Maximum atomic spin moment and maximum gap near the Fermi level of point defects in crystals that contain silicon

Here you will find 6 point defects in crystals that contain silicon, each with its maximum atomic spin moment and maximum gap near the Fermi level. None of these values are measured. They come from r2SCAN calculations run in GPAW.

| crystal | crystal structure | defect | max. spin moment of an atom (μB) | max. gap near the Fermi level (eV) |
|---|---|---|---|---|
| Mg3In2SiO8 | Cm | In vacancy (site 1 of 2), cell of 27 atoms | 0.5 | 2.4 |
| SiGe5N8 | Pm | C-doped, cell of 28 atoms | 0.3 | 1.3 |
| Si2Ge3SnN8 | Pm | 6.25% C | 0.3 | 1.2 |
| AlAgSiO4 | I-4 | B-doped, cell of 35 atoms | 0.1 | 2.6 |
| SiC | Cm | Sb-doped, cell of 32 atoms | 0.1 | 1.1 |
| Si3Sn3N8 | Pm | Al-doped, cell of 28 atoms | 0.1 | 1.7 |

The maximum gap near the Fermi level ranges from 1.1 eV for Sb-doped SiC to 2.6 eV for B-doped AlAgSiO4. We see no clear connection between the maximum gap near the Fermi level and the maximum atomic spin moment of these crystals. If you separate the 3 crystals that contain nitrogen from the others, their mean maximum gap near the Fermi level is 1.4 eV, against 2.0 eV for the remainder.